Data for crystals that contain copper: volume per atom and density

For 10 crystals that contain copper, the volume per atom and density were calculated with PBE, using the unnamed code. The values are given in the table below. The mean atomic mass is included for reference. It is obtained from the formula, not from the calculations.

```
crystal   structure  mean atomic mass (u)  volume per atom (Å³)  density (g/cm³)
CuAu2Rh5         P1                   122                 14.80            13.64
Cs2Cu        I4/mmm                   110                 61.13             2.98
CuI            R-3m                    95                 23.58             6.71
Cu3Sb2       P6/mmm                    87                 21.71             6.64
CuMo        WC type                    80                 14.18             9.34
CuGe          Fd-3m                    68                 15.48             7.30
NiCu4      P6_3/mmc                    63                 11.71             8.88
NiCu4          I4/m                    63                 11.68             8.89
NiCu3          P3m1                    62                 15.76             6.57
Ni5Cu        P4/mmm                    60                 11.05             8.94
```

A higher density tends to go with a smaller volume per atom in this table. An exception is found in CuAu2Rh5 and NiCu4 (I4/m): CuAu2Rh5 has the higher density of the two (13.64 g/cm³ against 8.89 g/cm³), yet its volume per atom is larger than that of NiCu4 (I4/m) (14.80 Å³ against 11.68 Å³).

Of the two crystals, CuAu2Rh5 has the larger volume per atom and is nevertheless the denser. The cause is the mean atomic mass, 122 u for CuAu2Rh5 and 63 u for NiCu4 (I4/m), which enters the density directly as the numerator of mass over volume per atom. Cs2Cu is found to have the largest volume per atom in the table (61.13 Å³), while Ni5Cu has the smallest (11.05 Å³).